**Point defects in crystals that contain gallium and their calculated defect formation energy and gap between filled and empty levels**

Calculations with PBEsol in CP2K yielded the defect formation energy and gap between filled and empty levels of 8 point defects in crystals that contain gallium, which are listed below.

| crystal | crystal structure | defect | defect formation energy (eV) | gap between filled and empty levels (eV) |
|---|---|---|---|---|
| GaAlP2 | P-4m2 | Al-on-Ga antisite, cell of 32 atoms | −0.4 | 1.522 |
| AlGa4As4P | Cm | Al-on-Ga antisite (site 2 of 4), cell of 30 atoms | −0.3 | 1.002 |
| Al2GaSb3 | P3m1 | Ga-on-Al antisite (site 2 of 2), cell of 24 atoms | 0.0 | 0.444 |
| GaInP2 | R3m | P-on-In antisite, cell of 28 atoms | 1.6 | 0.297 |
| Ga2CS | Cm | C vacancy, +3.6% biaxial strain in the (10-10) plane, cell of 31 atoms | 0.9 | 0.224 |
| AlGa3In4N8 | P-4 | N vacancy (next to 1 Al, 2 Ga and 1 In), cell of 31 atoms | 2.9 | 0.000 |
| GaSb | zinc blende | Li interstitial, cell of 33 atoms | −0.1 | 0.000 |
| GaInAs2 | P3m1 | As vacancy (next to 4 Ga), cell of 31 atoms | 2.6 | 0.000 |

In general, a larger gap between filled and empty levels is accompanied by a lower defect formation energy. One departure from the trend involves the P-on-In antisite in GaInP2 and the Li interstitial in GaSb: the P-on-In antisite in GaInP2 has the larger gap between filled and empty levels of the two (0.297 eV versus 0.000 eV) but the higher defect formation energy (1.6 eV versus −0.1 eV). Those 3 crystals that contain phosphorus show a mean gap between filled and empty levels of 0.940 eV, whereas the others show 0.134 eV.

Each defect is taken to be neutral, and the energies refer to atoms added or removed by exchange with the pure elements.